Below are 10 films that contain gallium. For each, density of states near the Fermi level and work function were calculated with RPBE, using VASP. Before these calculations, the structures had been relaxed with PBE.

| crystal | crystal structure | film | DOS within 0.2 eV of the Fermi level (states/eV per atom) | work function (eV) |
|---|---|---|---|---|
| GaRu3(0001) | P6_3/mmc | 4.4 Å | 1.2 | 4.7 |
| Ti2AlGa(110) | Pmmm | 9.3 Å | 1.1 | 4.2 |
| GaFe3(111) | – | 8 Å, Fe at the surface | 0.9 | 4.6 |
| V2Ga5(100) | P4/mbm | 13.5 Å | 0.7 | 4.2 |
| Ga2Fe3Pt3(111) | – | 8 Å, Pt at the surface | 0.7 | 4.7 |
| GaCuTe2(11-20) | R-3m | 8.1 Å | 0.5 | 4.7 |
| Li6Ga2InHg(11-20) | – | 9 Å, Hg at the surface | 0.4 | 3.6 |
| Li6Ga2InCd(11-20) | – | 9 Å, Cd at the surface | 0.4 | 3.6 |
| Li3GaIn(11-20) | – | 9 Å, In at the surface | 0.3 | 3.7 |
| Li6AlGa2In(11-20) | – | 9 Å, Al at the surface | 0.3 | 3.7 |

A larger work function mostly goes with a higher density of states near the Fermi level. GaCuTe2(11-20) and Ti2AlGa(110) break the trend. The work function is larger for GaCuTe2(11-20) (4.7 eV) than for Ti2AlGa(110) (4.2 eV). The density of states near the Fermi level is lower for GaCuTe2(11-20) (0.5 states/eV per atom) than for Ti2AlGa(110) (1.1 states/eV per atom). The mean density of states near the Fermi level is 0.3 states/eV per atom for the 4 crystals that contain indium. It is 0.8 states/eV per atom for the rest.